### The surface energy and mean nearest-neighbour distance of films with (10-11) faces from calculation

We calculated the surface energy and mean nearest-neighbour distance of 12 films with (10-11) faces with SevenNet-0, using SevenNet 0.13.0, and collected the results in the table below.

\begin{tabular}{lrrrr}
\hline
crystal & crystal structure & film & surface energy (J/m²) & mean nearest-neighbour distance (Å) \\
\hline
Bi(10-11) & R-3m & 11.3 Å & 0.2 & 3.081 \\
CaMg2Sb2(10-11) & P-3m1 & 7.1 Å & 0.5 & 2.863 \\
CaZn2Sb2(10-11) & P-3m1 & 10.4 Å & 0.3 & 2.771 \\
BaCd2P2(10-11) & P-3m1 & 3.4 Å & 0.4 & 2.708 \\
Rh(10-11) & hcp & 8.3 Å & 1.8 & 2.645 \\
LaCu2(10-11) & P6/mmm & 10.5 Å & 0.7 & 2.636 \\
CaSi2(10-11) & R-3m & 9.7 Å & 0.7 & 2.621 \\
AlCu4(10-11) & R-3m & 6.8 Å & 1.3 & 2.484 \\
ZrB2(10-11) & P6/mmm & 8.6 Å & 2.2 & 2.004 \\
TaN(10-11) & P-62m & 4.9 Å & 1.4 & 2.000 \\
VB2(10-11) & P6/mmm & 3.9 Å & 2.6 & 1.869 \\
Hf2CN4(10-11) & P-3m1 & 11.3 Å & 0.8 & 1.716 \\
\hline
\end{tabular}

Across the table, the mean nearest-neighbour distance mostly decreased where the surface energy increased. The comparison of Rh(10-11) with Hf2CN4(10-11) ran counter to this: a surface energy of 1.8 J/m² against 0.8 J/m² came with a mean nearest-neighbour distance of 2.645 Å against 1.716 Å, so the mean nearest-neighbour distance of Rh(10-11) was larger. The mean nearest-neighbour distance ranged from 1.716 Å for Hf2CN4(10-11) to 3.081 Å for Bi(10-11).